### Table of volume per atom, density of states near the Fermi level and density for a set of crystals of two elements

For 8 crystals of two elements, the volume per atom, density of states near the Fermi level and density have been calculated with RPBE+SOC, using VASP 6.6.1. The results are collected in the table below. The mean atomic mass is given by the composition and is therefore independent of the calculations reported here.

| crystal | structure | volume per atom (Å³) | DOS within 0.2 eV of the Fermi level (states/eV per atom) | density (g/cm³) | mean atomic mass (u) |
|---|---|---|---|---|---|
| TiC | rock salt | 10.366 | 0.15 | 4.8 | 30 |
| NbN | WC type | 11.078 | 0.11 | 8.0 | 53 |
| TaN | WC type | 11.107 | 0.02 | 14.6 | 97 |
| NbC | rock salt | 11.403 | 0.37 | 7.6 | 52 |
| HfC | rock salt | 12.748 | 0.14 | 12.4 | 95 |
| ZrC | rock salt | 13.257 | 0.15 | 6.5 | 52 |
| Al3Rh | P4/mmm | 15.572 | 0.42 | 4.9 | 46 |
| TiAl3 | P4/mmm | 16.820 | 0.78 | 3.2 | 32 |

Of the crystals in the table, TiAl3 has the largest volume per atom, at 16.820 Å³, and TiC the smallest, at 10.366 Å³. On the whole, volume per atom and density of states near the Fermi level move in the same direction across the table, although individual crystals depart from this.

This does not hold for TaN and TiC. The volume per atom is 11.107 Å³ for TaN and 10.366 Å³ for TiC, while the density of states near the Fermi level is 0.02 states/eV per atom and 0.15 states/eV per atom, so the density of states near the Fermi level of TaN is lower. For the series TiC 10.366 Å³, ZrC 13.257 Å³, HfC 12.748 Å³, which changes one element down a group, the volume per atom shows no steady trend.